We calculated the outward shift of the neighbours, maximum shift of a host atom and defect formation energy of 20 point defects in crystals that contain yttrium using r2SCAN as implemented in VASP, and the results are collected in the following table.

| crystal | crystal structure | defect | mean outward shift of neighbours (Å) | max. shift of a host atom (Å) | defect formation energy (eV) |
|---|---|---|---|---|---|
| YSc2In2N5 | R3m | Y-on-In antisite (site 1 of 2), cell of 30 atoms | 0.03 | 0.051 | -3.9 |
| Y2ZnS4 | spinel | Y-on-Zn antisite, cell of 28 atoms | 0.16 | 0.166 | -2.5 |
| YScAl2N4 | P2/m | Sc-on-Al antisite (site 2 of 2), cell of 32 atoms | 0.07 | 0.082 | -1.0 |
| YC2 | I4/mmm | C vacancy, cell of 23 atoms | -0.50 | 0.504 | 0.6 |
| Y3Pd4 | R-3 | Pd vacancy (site 2 of 3), cell of 27 atoms | -0.02 | 0.054 | 1.6 |
| Y3ScIn2N6 | Pmmm | N vacancy (next to 4 In and 2 Y), cell of 23 atoms | 0.03 | 0.131 | 1.7 |
| Y3C2I | P-3m1 | C vacancy, cell of 23 atoms | 0.10 | 0.106 | 1.8 |
| YGa2 | P6/mmm | Ga vacancy, cell of 23 atoms | -0.21 | 0.210 | 1.9 |
| YRu3B2 | P6/mmm | B vacancy, cell of 35 atoms | 0.03 | 0.136 | 2.3 |
| YInPt | P-62m | Pt vacancy (next to 3 In and 6 Y), cell of 26 atoms | 0.02 | 0.064 | 2.9 |
| YPtBi | half-Heusler | Bi vacancy, cell of 23 atoms | 0.10 | 0.098 | 3.3 |
| Y3InP4 | Pm-3m | P vacancy (next to 6 Y), cell of 31 atoms | 0.06 | 0.060 | 3.4 |
| YPdBi | half-Heusler | Bi vacancy, cell of 23 atoms | 0.08 | 0.077 | 3.8 |
| YSc5N6 | C2/m | N vacancy (next to 6 Sc), cell of 35 atoms | 0.09 | 0.106 | 4.0 |
| Y2Sc3InN6 | C2/m | In-on-Y antisite, cell of 24 atoms | 0.00 | 0.058 | 4.1 |
| YNiSb | half-Heusler | Sb vacancy, cell of 23 atoms | 0.16 | 0.161 | 4.6 |
| YScSi2O7 | C2 | O vacancy (site 2 of 4), cell of 32 atoms | -0.19 | 0.193 | 6.5 |
| Y2TaNbO8 | C2 | O vacancy (site 4 of 4), cell of 23 atoms | -0.13 | 0.246 | 6.7 |
| LaYO3 | P3m1 | O vacancy (3-fold site), cell of 29 atoms | 0.07 | 0.479 | 6.8 |
| YAlO3 | Imma | O vacancy (5-fold site), cell of 39 atoms | 0.00 | 0.051 | 7.1 |

The O vacancy in Y2TaNbO8 and the O vacancy in LaYO3 are almost equal in defect formation energy, at 6.7 eV and 6.8 eV, but their maximum shifts of a host atom of 0.246 Å and 0.479 Å are clearly distinct. Comparing the defect formation energy with the maximum shift of a host atom, we find no clear trend in this table. The defects considered here are neutral, with energies given for atoms exchanged with the pure elements.